Below are surface energy, mean nearest-neighbour distance and density of states near the Fermi level of 8 films that contain palladium. All values were calculated with PBE using Quantum ESPRESSO.

| crystal | crystal structure | film | surface energy (J/m²) | mean nearest-neighbour distance (Å) | DOS within 0.2 eV of the Fermi level (states/eV per atom) |
|---|---|---|---|---|---|
| NiPdB(100) | Pmn2_1 | 4.6 Å | 2.0 | 1.974 | 0.585 |
| AuPdSn2(11-20) | P-3m1 | 6.3 Å | 0.7 | 2.730 | 0.458 |
| HfPd2(110) | I4/mmm | 12.1 Å | 1.5 | 2.741 | 0.543 |
| PdPt(110) | I4_1/amd | 9.8 Å | 1.8 | 2.699 | 2.101 |
| AlPd2(010) | Pnma | 8.2 Å | 1.6 | 2.521 | 0.470 |
| PdPb2(100) | I4/mcm | 10.5 Å | 0.5 | 2.876 | 0.653 |
| FeCoPd(100) | I4mm | 4.3 Å | 1.8 | 2.416 | 0.936 |
| NbPd3(100) | I4/mmm | 5.9 Å | 2.1 | 2.712 | 0.971 |

The mean nearest-neighbour distance is largest for PdPb2(100) at 2.876 Å and smallest for NiPdB(100) at 1.974 Å. Crystals with a higher surface energy mostly have a smaller mean nearest-neighbour distance. Counterexample: NbPd3(100), surface energy 2.1 J/m², mean nearest-neighbour distance 2.712 Å, against FeCoPd(100), surface energy 1.8 J/m², mean nearest-neighbour distance 2.416 Å. The surface energy is higher for NbPd3(100), the mean nearest-neighbour distance larger.